Here 8 crystals that contain selenium are set side by side by their transverse speed of sound and net spin moment per atom. Every value was computed with r2SCAN using VASP.

| crystal | transverse speed of sound (km/s) | net moment per atom (μB) |
|---|---|---|
| MnSe (zinc blende) | 1.827 | 2.5 |
| Mn3BeSe4 (P-43m) | 2.309 | 1.9 |
| NdSe (rock salt) | 2.096 | 1.8 |
| MnBeSe2 (P-4m2) | 2.524 | 1.2 |
| Cr2CdSe4 (spinel) | 2.231 | 0.9 |
| MnBe3Se4 (P-43m) | 2.973 | 0.6 |
| VSe (Cmcm) | 2.975 | 0.0 |
| MgVSe2 (C2/m) | 3.096 | 0.0 |

A mean net spin moment per atom of 1.6 μB for the 4 crystals that contain manganese stands against 0.7 μB for all the others. As a rule, crystals with a larger net spin moment per atom here have a lower transverse speed of sound, though the pattern is not without exceptions. Not every crystal follows suit. Although Mn3BeSe4 exceeds NdSe in net spin moment per atom, with 1.9 μB against 1.8 μB, its transverse speed of sound of 2.309 km/s is higher than that of NdSe, which is 2.096 km/s.